# Band gaps of crystals that contain yttrium

CP2K calculations at the rev-vdW-DF2 level were carried out for 18 crystals that contain yttrium, and the resulting band gaps are tabulated below. The geometries used here had been relaxed with PBEsol. No calculation is required for the mean atomic mass, which is determined by the formula.

| crystal | structure | band gap (eV) | mean atomic mass (u) |
|---|---|---|---|
| YRh2 | cubic Laves | 0.0 | 98.2 |
| YNi2B2C | I4/mmm | 0.0 | 40.0 |
| YRh | CsCl type | 0.0 | 95.9 |
| LaYB6C6 | R3m | 0.0 | 26.1 |
| YSc2B2N5 | Immm | 0.0 | 27.0 |
| YAs | rock salt | 0.0 | 81.9 |
| Y2Sc2BN5 | R3m | 0.0 | 34.9 |
| Y2ScAlN4 | Cmmm | 0.4 | 38.2 |
| YPtSb | half-Heusler | 0.4 | 135.2 |
| YSc2Al2N5 | Immm | 0.5 | 30.3 |
| YScPt2Sb2 | P-4m2 | 0.7 | 127.9 |
| YAlGa2N4 | R-3m | 1.0 | 38.9 |
| Na2LiY3S6 | C2/m | 2.2 | 42.7 |
| YTaO4 | P-4m2 | 2.4 | 55.6 |
| Y3Ge6N11 | P4bm | 2.8 | 42.8 |
| YScSi2O7 | C2 | 4.7 | 27.5 |
| Y2Si2O7 | C2/m | 4.8 | 31.5 |
| YPO4 | I4_1/amd | 5.9 | 30.6 |

The mean atomic mass and the band gap do not appear to be related in any clear way here.